Here 12 crystals of space group P-6m2 are set side by side by their elastic constant C33, elastic constant C44 and maximum zone-centre phonon frequency without LO shift. Every value was computed with r2SCAN using the unnamed plane-wave code.

```
crystal    C33 (GPa)  C44 (GPa)  max. phonon at Γ, no LO shift (cm⁻¹)
LiIn2TlC2      46.86         10                                  1410
ScAlBi2O6     236.46         88                                   814
VWC2          844.48        167                                   734
W2SiB         501.54        204                                   689
Zr2HfNbN4     552.05        127                                   653
ZrNb3N4       642.84        171                                   649
TaMo3N4       765.38        250                                   628
HfWN2         631.90        194                                   607
Mo2GeC        495.88        197                                   569
Mo2SbP        376.13        148                                   395
TiTaCo6       485.76        115                                   311
TiNbCo6       476.28        113                                   310
```

Of all the crystals listed, TaMo3N4 has the highest elastic constant C44, namely 250 GPa, and LiIn2TlC2 the lowest, namely 10 GPa. In most cases, the crystals with the higher elastic constant C44 are also the ones with the higher elastic constant C33. Not every crystal follows suit. Although W2SiB exceeds VWC2 in elastic constant C44, with 204 GPa against 167 GPa, its elastic constant C33 of 501.54 GPa is lower than that of VWC2, which is 844.48 GPa. Among the 3 entries that contain molybdenum, the mean elastic constant C44 is 198 GPa, while for the others it is 132 GPa.